# Calculated minimum optical phonon frequency and lattice parameter a of crystals with the Heusler structure

This table records the minimum optical phonon frequency and lattice parameter a calculated for 16 crystals with the Heusler structure. VASP was used with PBE throughout.

| crystal | min. optical phonon at Γ (cm⁻¹) | a (Å) |
|---|---|---|
| Sc2ZnPt | 68 | 6.640 |
| LiGa2Pt | 124 | 6.179 |
| InAuSn2 | 39 | 7.356 |
| LiCd2Ru | 129 | 6.497 |
| LiZn2Ru | 172 | 6.025 |
| Al2CdPd | 41 | 6.457 |
| RbTl2Bi | 50 | 8.311 |
| LiGa2Ag | 113 | 6.452 |
| Ni2RuGe | 140 | 5.851 |
| MgInSn2 | 62 | 7.485 |
| Mg2AgAu | 75 | 6.621 |
| Li2MgPb | 126 | 6.825 |
| ScGa2Au | 78 | 6.596 |
| YInAu2 | 66 | 7.003 |
| NbAlRu2 | 194 | 6.182 |
| LiSc2Pt | 134 | 6.610 |

Where the minimum optical phonon frequency was higher, the lattice parameter a was usually smaller. Li2MgPb and Al2CdPd went against this. With a minimum optical phonon frequency of 126 cm⁻¹, Li2MgPb exceeded Al2CdPd, at 41 cm⁻¹, yet the lattice parameter a of Li2MgPb was 6.825 Å and thus larger than the 6.457 Å of Al2CdPd. A further exception was found for LiSc2Pt and LiGa2Ag: LiSc2Pt had the higher minimum optical phonon frequency (134 cm⁻¹ against 113 cm⁻¹), yet its lattice parameter a was larger than that of LiGa2Ag (6.610 Å against 6.452 Å). The minimum optical phonon frequency ranged from 39 cm⁻¹ for InAuSn2 to 194 cm⁻¹ for NbAlRu2. Splitting the table into the 4 crystals that contain ruthenium and the rest gave mean minimum optical phonon frequencies of 159 cm⁻¹ and 81 cm⁻¹.